The following 7 crystals with the Heusler structure were calculated with PBEsol. The program was VASP. The table shows their minimum optical phonon frequency and mean nearest-neighbour distance.

```
crystal,min. optical phonon at Γ (cm⁻¹),mean nearest-neighbour distance (Å)
V2RuMo,200.93,2.60
CuPd2Ge,131.59,2.61
CuAgPd2,144.37,2.65
ScGaPt2,61.78,2.74
Ta2CdMo,113.64,2.83
HfPt2Sn,40.24,2.84
KNa2Sb,91.46,3.33
```

Among these crystals, the minimum optical phonon frequency of V2RuMo is highest, namely 200.93 cm⁻¹. That of HfPt2Sn is lowest, namely 40.24 cm⁻¹. On the whole, the minimum optical phonon frequency is lower where the mean nearest-neighbour distance is larger. This is a tendency, not a law.

Not every pair follows this. CuAgPd2 has a mean nearest-neighbour distance of 2.65 Å, and CuPd2Ge one of 2.61 Å. The minimum optical phonon frequency of CuAgPd2 is higher, however, at 144.37 cm⁻¹ compared with 131.59 cm⁻¹. The crystals V2RuMo and CuPd2Ge have almost equal mean nearest-neighbour distance (2.60 Å and 2.61 Å). Yet their minimum optical phonon frequency is clearly different (200.93 cm⁻¹ and 131.59 cm⁻¹).